**Computed volume per atom and density of states near the Fermi level for crystals of three elements**

Runs in the unnamed plane-wave code with r2SCAN gave the volume per atom and density of states near the Fermi level of the 14 crystals of three elements listed in the table.

| crystal | structure | volume per atom (Å³) | DOS within 0.2 eV of the Fermi level (states/eV per atom) |
|---|---|---|---|
| Cd4TeSe3 | Pm-3m | 24.3 | 0.219 |
| TaSbS2 | P-6m2 | 20.9 | 0.246 |
| Hf3CN2 | P-3m1 | 11.9 | 0.250 |
| CoWSi4 | P4/mmm | 13.9 | 0.254 |
| ThCoPb | P-62m | 21.9 | 0.312 |
| Sc3AuRu2 | P4/mmm | 17.2 | 0.368 |
| Ti2BC | P2_1/m | 10.5 | 0.397 |
| Zr2AsN | P4/mmm | 16.5 | 0.426 |
| Hf2Ta3N5 | Amm2 | 11.2 | 0.464 |
| VNiO3 | R-3 | 9.6 | 0.506 |
| Sc4GaPt3 | R-3m | 18.0 | 0.518 |
| Ta2Al5Ag | P4/mmm | 16.2 | 0.532 |
| NbNiGe | P6_3mc | 14.5 | 0.537 |
| LiY6Al | P-6m2 | 28.5 | 1.183 |

The highest density of states near the Fermi level in the table was found for LiY6Al, at 1.183 states/eV per atom. The lowest density of states near the Fermi level was that of Cd4TeSe3, at 0.219 states/eV per atom. No clear relation between the volume per atom and the density of states near the Fermi level was seen in this table.